### Computed Young's modulus, elastic constant C33 and elastic constant C13, crystals that contain sulfur

The Young's modulus, elastic constant C33 and elastic constant C13 shown here were calculated for 16 crystals that contain sulfur with MACE 0.3.16 at the MACE-MPA-0+D3(BJ) level.

```
crystal,structure,Young's modulus (GPa),C33 (GPa),C13 (GPa)
Ga2GeS,I-42d,63.17,74.50,52.7
Mg2Zn3HgS6,P3m1,59.33,116.91,44.3
BeCdSeS,P3m1,66.51,155.60,41.0
Cd3Hg3Se5S,P3m1,29.43,76.54,33.6
Ga8Te2Se3S3,P3m1,49.04,54.69,16.1
Mg2Al2Te2S3,P-3m1,49.23,64.15,15.1
Al8Te2Se3S3,P3m1,36.47,28.50,14.7
ZrPtS4,P-3m1,62.73,35.95,14.1
Mg2In2Te2S3,P-3m1,41.72,68.27,13.2
SnS2,CdI2 type,64.70,38.41,12.9
Hf2TiSe3S3,P3m1,60.10,53.84,9.6
SiSeS,P3m1,56.61,49.56,9.5
Sn2SeS3,P3m1,55.61,40.41,8.9
In2SeS,P3m1,40.86,43.05,8.3
TiSn2Se3S3,P3m1,52.18,28.73,7.3
ZrHf2Se5S,P3m1,57.43,37.64,6.5
```

No crystal in the table exceeds the elastic constant C33 of BeCdSeS, 155.60 GPa, and none falls below that of Al8Te2Se3S3, 28.50 GPa. In general, the elastic constant C13 increases with the elastic constant C33, though not in every case. In2SeS and Al8Te2Se3S3 go against this. In2SeS has the higher elastic constant C33 (43.05 GPa against 28.50 GPa), yet its elastic constant C13, 8.3 GPa, is lower than that of Al8Te2Se3S3, 14.7 GPa. Crystals that contain tin, 3 in number, average 35.85 GPa in elastic constant C33, compared with 66.09 GPa for the rest.